Crystals that contain scandium: calculated band gaps

Using the unnamed code, we computed the band gaps of 11 crystals that contain scandium at the HSE06 level. The results are listed in the table. The geometries underlying these results were relaxed with rVV10 in a preceding step. The mean atomic mass is determined by the composition and is therefore not an outcome of the calculations.

```
crystal	structure	band gap (eV)	mean atomic mass (u)
ScPbAsI2	P-6m2	1.31	116.2
Sc2Ge2Se5	P-3m1	1.25	70.0
Sc4GeTe7	P-3m1	1.24	95.5
Sc2Ge2Te5	P-3m1	1.10	97.0
ScGeSb3S7	P3m1	1.03	58.9
Sc2Te2Se	R-3m	0.86	84.8
ScGeSbS4	R3m	0.72	52.5
ScGe2SbTe5	P3m1	0.63	105.6
ScGaGe2S5	P3m1	0.47	46.7
ScAlBN3	P-3m1	0.00	20.8
ScNbSn2F6	Amm2	0.00	48.9
```

In general, the mean atomic mass increases with the band gap, so that a larger band gap mostly goes along with a higher mean atomic mass. Comparing Sc2Ge2Se5 and ScGe2SbTe5 shows a deviation from this behaviour, since Sc2Ge2Se5 combines a larger band gap (1.25 eV against 0.63 eV) with a mean atomic mass that is lower (70.0 u against 105.6 u).

The calculations leave open whether all of the crystals considered can be made, as some of them exist only on paper.